The table below lists the formation energy, mean nearest-neighbour distance and lattice parameter b of 11 crystals of space group Pmmn that contain nitrogen, calculated with PBEsol in VASP. Unlike the other columns, the mean atomic mass is derived from the formula alone and was not calculated.

```
crystal  formation energy (eV/atom)  mean nearest-neighbour distance (Å)  b (Å)  mean atomic mass (u)
ZrTiN2                        -1.91                               2.1495   4.42                 41.78
ScAlN2                        -1.66                               2.0743   4.36                 24.99
TiAlN2                        -1.59                               2.0255   4.11                 25.72
Hf2CN                         -1.57                               2.2568   4.54                 95.75
TiAl2N3                       -1.53                               2.0206   4.10                 23.98
ScGaN2                        -1.11                               2.1301   4.44                 35.67
CrAl2N3                       -1.08                               2.0137   4.06                 24.66
Nb2CN                         -0.94                               2.1824   4.40                 52.96
ScInN2                        -0.94                               2.2405   4.57                 46.95
Al2RuN3                       -0.70                               2.0087   4.15                 32.84
InAlN2                        -0.49                               2.0857   4.42                 42.45
```

The lattice parameter b ranges from 4.06 Å for CrAl2N3 to 4.57 Å for ScInN2. In general, the mean nearest-neighbour distance is larger where the lattice parameter b is larger, with some exceptions.

Not every pair follows the trend, however. ScGaN2 has a larger lattice parameter b than Nb2CN, with 4.44 Å compared with 4.40 Å, but its mean nearest-neighbour distance of 2.1301 Å is smaller than the 2.1824 Å of Nb2CN. Another exception is found for Al2RuN3 and TiAl2N3. Although Al2RuN3 has the larger lattice parameter b, at 4.15 Å against 4.10 Å, its mean nearest-neighbour distance of 2.0087 Å is smaller than the 2.0206 Å obtained for TiAl2N3. The sequence ScAlN2 4.36 Å, ScGaN2 4.44 Å, ScInN2 4.57 Å replaces one element by the next heavier member of its group, and the lattice parameter b increases at every step.